Computed mean nearest-neighbour distance and work function of films with (010) faces

We calculated mean nearest-neighbour distance and work function for 11 films with (010) faces with r2SCAN in VASP, and the results are collected in the table below.

```
crystal,crystal structure,film,mean nearest-neighbour distance (Å),work function (eV)
CrB4(010),Pnnm,8.2 Å,1.7594,5.973
Zr2HfTiO8(010),Cmmm,3.4 Å,1.9938,5.699
Al2Ru(010),Fddd,10.0 Å,2.5543,4.848
Cu2Pt(010),P2_1/m,4.0 Å,2.5189,4.777
CoNiGe2(010),Pmn2_1,15.9 Å,2.3262,4.751
Ni2SiGe(010),Pmc2_1,16.9 Å,2.2829,4.351
W2Si3Ge(010),Amm2,6.9 Å,2.5204,4.333
MoSiGe(010),Fdd2,11.0 Å,2.4969,4.313
Ti2WMoC4(010),C2/m,6.1 Å,2.0549,4.136
HfTi3N2(010),Amm2,10.4 Å,2.0770,3.619
ZrHf4N5(010),Immm,9.0 Å,2.1803,2.090
```

The largest mean nearest-neighbour distance in the table belongs to Al2Ru(010), at 2.5543 Å, and the smallest to CrB4(010), at 1.7594 Å. Knowing the mean nearest-neighbour distance of a crystal here tells you little about its work function.